Comparing crystals of space group Amm2 that contain oxygen by lattice parameter b, mean nearest-neighbour distance and lattice parameter c

Here are 9 crystals of space group Amm2 that contain oxygen, each with its lattice parameter b, mean nearest-neighbour distance and lattice parameter c as calculated using LDA+U in SIESTA.

```
crystal    b (Å)  mean nearest-neighbour distance (Å)  c (Å)
Ca2TiSnO6  5.546                               2.0026   5.66
Mg2CrMoO8  5.591                               1.7536   8.30
HfTiGe2O6  5.597                               1.9137   5.85
TiSnPb2O6  5.671                               2.0408   5.74
HfTiSn2O6  5.682                               1.9862   5.81
Ba2TiSnO6  5.717                               2.1431   5.72
CrW2MoO12  7.371                               1.7644   7.77
Li8GeSnO8  7.927                               1.8736   7.24
Li8ZrSnO8  8.118                               1.9270   7.19
```

The mean nearest-neighbour distance and the lattice parameter c pull in opposite directions for most of these crystals, a larger mean nearest-neighbour distance generally coming with a smaller lattice parameter c. The trend is not without exceptions. The mean nearest-neighbour distance of TiSnPb2O6 is larger than that of Ca2TiSnO6, 2.0408 Å compared with 2.0026 Å, but the lattice parameter c of TiSnPb2O6 is larger: 5.74 Å against 5.66 Å. If the table is split in two, the 5 crystals that contain titanium average 5.76 Å in lattice parameter c, while the remaining ones average 7.62 Å.